## The formation energy, mean nearest-neighbour distance and density of crystals of space group Cm

Calculations with PBE, run in VASP 6.6.1, supply the formation energy, mean nearest-neighbour distance and density of the 8 crystals of space group Cm in the table.

```json
[
  {"crystal": "Mg10Al3Cd", "formation energy (eV/atom)": -0.01, "mean nearest-neighbour distance (Å)": 2.89, "density (g/cm³)": 2.4},
  {"crystal": "AlGa3B2P6", "formation energy (eV/atom)": -0.28, "mean nearest-neighbour distance (Å)": 2.14, "density (g/cm³)": 3.5},
  {"crystal": "NaLiNbO2", "formation energy (eV/atom)": -1.69, "mean nearest-neighbour distance (Å)": 2.12, "density (g/cm³)": 4.0},
  {"crystal": "In4SbAs3", "formation energy (eV/atom)": -0.20, "mean nearest-neighbour distance (Å)": 2.70, "density (g/cm³)": 5.3},
  {"crystal": "Ga5Sb2PN2", "formation energy (eV/atom)": -0.04, "mean nearest-neighbour distance (Å)": 2.19, "density (g/cm³)": 5.5},
  {"crystal": "Ga3In3Sb5N", "formation energy (eV/atom)": -0.02, "mean nearest-neighbour distance (Å)": 2.51, "density (g/cm³)": 5.6},
  {"crystal": "Al3In5N8", "formation energy (eV/atom)": -0.42, "mean nearest-neighbour distance (Å)": 1.99, "density (g/cm³)": 5.8},
  {"crystal": "W2MoSi4Ge2", "formation energy (eV/atom)": -0.24, "mean nearest-neighbour distance (Å)": 2.62, "density (g/cm³)": 9.3}
]
```

NaLiNbO2 has the lowest formation energy of the set and Mg10Al3Cd the highest, with -1.69 eV/atom and -0.01 eV/atom. A larger mean nearest-neighbour distance usually goes with a higher formation energy, although the trend is not strict. One exception involves In4SbAs3 and Ga3In3Sb5N. Although In4SbAs3 has the larger mean nearest-neighbour distance, with 2.70 Å against 2.51 Å, its formation energy of -0.20 eV/atom is lower than that of Ga3In3Sb5N, -0.02 eV/atom. AlGa3B2P6 and NaLiNbO2 have nearly the same mean nearest-neighbour distance, 2.14 Å and 2.12 Å, but their formation energy differs clearly: -0.28 eV/atom against -1.69 eV/atom.

Calculations with PBE usually yield slightly too large volumes and, as a result, slightly too low densities.